For 14 crystals that contain chromium, the net spin moment per atom and mean nearest-neighbour distance were calculated with PBEsol using GPAW 26.7.0, and the results are given in the table.

\begin{tabular}{lrr}
\hline
crystal & net moment per atom (μB) & mean nearest-neighbour distance (Å) \\
\hline
CrFe3 (P4/mmm) & 1.44 & 2.426 \\
MgCr2O4 (spinel) & 0.86 & 1.982 \\
CrFe2B3 (Amm2) & 0.58 & 1.961 \\
TiCrWN3 (P-3m1) & 0.32 & 2.071 \\
NbCrN2 (P3m1) & 0.32 & 1.907 \\
Rb3CrF6 (I4/mmm) & 0.30 & 2.145 \\
Rb2CrTlF6 (Fm-3m) & 0.30 & 2.235 \\
Ba2VCrS6 (P-3m1) & 0.25 & 2.532 \\
CrAlFe2 (Heusler) & 0.24 & 2.431 \\
Ti2Nb3CrN6 (P3m1) & 0.18 & 2.118 \\
NbCrSe2O10 (P4) & 0.13 & 1.713 \\
Cr2O3 (R-3c) & 0.00 & 1.942 \\
CrCuSnS4 (Imma) & 0.00 & 2.331 \\
LiCrS2 (C2/m) & 0.00 & 2.423 \\
\hline
\end{tabular}

Averaged over the 3 crystals that contain iron, the net spin moment per atom is 0.75 μB. For the other crystals, the average is 0.24 μB. When the crystals are compared by net spin moment per atom, no consistent pattern in the mean nearest-neighbour distance emerges.